# Crystals of space group R-3m and their minimum direct gap, mean nearest-neighbour distance and Debye temperature

We calculated the minimum direct gap, mean nearest-neighbour distance and Debye temperature of 10 crystals of space group R-3m with LDA in CP2K 2026.2. The results are collected in the table below.

| crystal | minimum direct gap (eV) | mean nearest-neighbour distance (Å) | elastic Debye temperature (K) |
|---|---|---|---|
| Ca3ZnO4 | 3.531 | 2.2821 | 541.1 |
| Al3GaH12 | 2.952 | 1.7070 | 679.3 |
| ZnSiN2 | 2.848 | 1.9708 | 761.0 |
| GaAlN2 | 2.705 | 2.0393 | 901.9 |
| ScAlN2 | 2.454 | 2.0916 | 964.2 |
| InAlN2 | 2.182 | 2.1256 | 684.8 |
| YAlN2 | 1.948 | 2.1828 | 652.1 |
| CsLaTe2 | 1.807 | 3.3364 | 170.9 |
| ZnGeN2 | 1.139 | 2.0566 | 597.9 |
| TiSn3S8 | 0.269 | 2.4765 | 308.5 |

- ScAlN2 has the highest Debye temperature, 964.2 K. CsLaTe2 has the lowest, 170.9 K.
- As a rule of thumb for this table, the higher the Debye temperature, the smaller the mean nearest-neighbour distance. Not every pair of crystals follows it.
- The tendency does not hold for ScAlN2 and Al3GaH12. For ScAlN2, the Debye temperature is 964.2 K and the mean nearest-neighbour distance is 2.0916 Å. For Al3GaH12, they are 679.3 K and 1.7070 Å. So ScAlN2 has the higher Debye temperature but the larger mean nearest-neighbour distance.
- If we take the 6 crystals that contain nitrogen, their average Debye temperature is 760.3 K. The remaining crystals average 424.9 K.